# Crystals with the fluorite structure and their density, Fermi velocity and lattice parameter a

The table contains 17 crystals with the fluorite structure. For each crystal it shows the density, Fermi velocity and lattice parameter a, calculated with r2SCAN in GPAW.

| crystal | density (g/cm³) | mean Fermi velocity (×10⁵ m/s) | a (Å) |
|---|---|---|---|
| NiPt2 | 15.8 | 3.377 | 5.733 |
| CuRu2 | 10.0 | 3.596 | 5.617 |
| LuH2 | 9.5 | 7.740 | 4.990 |
| SbO2 | 7.1 | 3.883 | 5.241 |
| HfCl2 | 6.9 | 1.815 | 6.222 |
| ZnGa2 | 6.3 | 13.356 | 5.996 |
| GeSn2 | 6.2 | 9.997 | 6.908 |
| LaH2 | 5.1 | 5.384 | 5.666 |
| VH2 | 4.7 | 3.501 | 4.203 |
| ScBr2 | 4.3 | 1.152 | 6.788 |
| MnSi2 | 4.3 | 5.962 | 5.540 |
| YH2 | 4.3 | 6.736 | 5.195 |
| TiH2 | 3.9 | 1.977 | 4.405 |
| ScCl2 | 3.0 | 1.169 | 6.353 |
| ScH2 | 2.9 | 5.923 | 4.763 |
| TiAl2 | 2.8 | 4.465 | 6.197 |
| LiAl2 | 1.9 | 11.767 | 5.960 |

Knowing the lattice parameter a of a crystal in this table does not tell us much about its Fermi velocity. The largest lattice parameter a in the table belongs to GeSn2 (6.908 Å), and the smallest to VH2 (4.203 Å).

Consider the series ScH2 4.763 Å, YH2 5.195 Å, LaH2 5.666 Å. One element is replaced by the next one down the same group, and each time the lattice parameter a increases. Split the table in two groups. The 6 crystals that contain hydrogen have a mean lattice parameter a of 4.870 Å, and all others have a mean of 6.050 Å.